## Crystals with the spinel structure compared by Debye temperature, Poisson's ratio, maximum zone-centre phonon frequency without LO shift and lattice parameter a

Calculations with PET-OMAD-S, run in UPET 0.3.1, supplied the Debye temperature, Poisson's ratio, maximum zone-centre phonon frequency without LO shift and lattice parameter a of the 6 crystals with the spinel structure collected in the table below.

```
crystal   elastic Debye temperature (K)  Poisson's ratio  max. phonon at Γ, no LO shift (cm⁻¹)    a (Å)
Lu2ZnS4                             248           0.3464                                349.38  10.6824
Rb2MoO4                             265           0.2731                                874.51  10.2660
HgAl2Se4                            265           0.3082                                378.61  10.8390
Al2CdSe4                            271           0.3255                                367.52  10.8143
ZnAl2Se4                            328           0.2829                                374.35  10.5517
Li2MoO4                             508           0.2669                                896.97   8.3927
```

Lu2ZnS4 has the lowest Debye temperature in the table (248 K), and Li2MoO4 the highest (508 K). Broadly speaking, a higher Poisson's ratio goes hand in hand with a lower Debye temperature in this table. Al2CdSe4 and Rb2MoO4 go against the tendency: Al2CdSe4 has the higher Poisson's ratio of the two (0.3255 against 0.2731), while its Debye temperature is higher (271 K against 265 K).